**Maximum zone-centre phonon frequency without LO shift, minimum optical phonon frequency and volume per atom of crystals of space group P4/m**

The table below lists the maximum zone-centre phonon frequency without LO shift, minimum optical phonon frequency and volume per atom of 11 crystals of space group P4/m, all calculated with PET-MAD-S 1.6 in UPET.

```
crystal,"max. phonon at Γ, no LO shift (cm⁻¹)",min. optical phonon at Γ (cm⁻¹),volume per atom (Å³)
LuYP4C4,1225.7,69.9,15.81
MoTe3O12,953.5,-142.8,12.97
Li2WGeO6,887.5,-205.0,10.06
Li2TiWO6,887.1,-234.2,10.58
Li2WPbO6,883.2,-285.3,12.00
MgTi11Si8,444.7,118.4,15.37
KNa2SbCl6,356.3,-122.8,30.75
KNa2SbBr6,281.4,-88.2,36.00
KNa2SbI6,242.0,-75.2,45.24
Ta2Ga3,238.3,84.4,15.97
Na2CuSbI6,137.3,-74.5,36.57
```

As a rule, though not a strict one, the crystals with a larger volume per atom are those with a lower maximum zone-centre phonon frequency without LO shift. The tendency does not always hold. For LuYP4C4 the volume per atom is 15.81 Å³, for Li2TiWO6 it is 10.58 Å³. The maximum zone-centre phonon frequency without LO shift of LuYP4C4 is 1225.7 cm⁻¹, which is higher than the 887.1 cm⁻¹ of Li2TiWO6. If we look down the frequency column and find a negative number, we should take it as an imaginary frequency. That is the sign that the structure would not remain stable in this arrangement.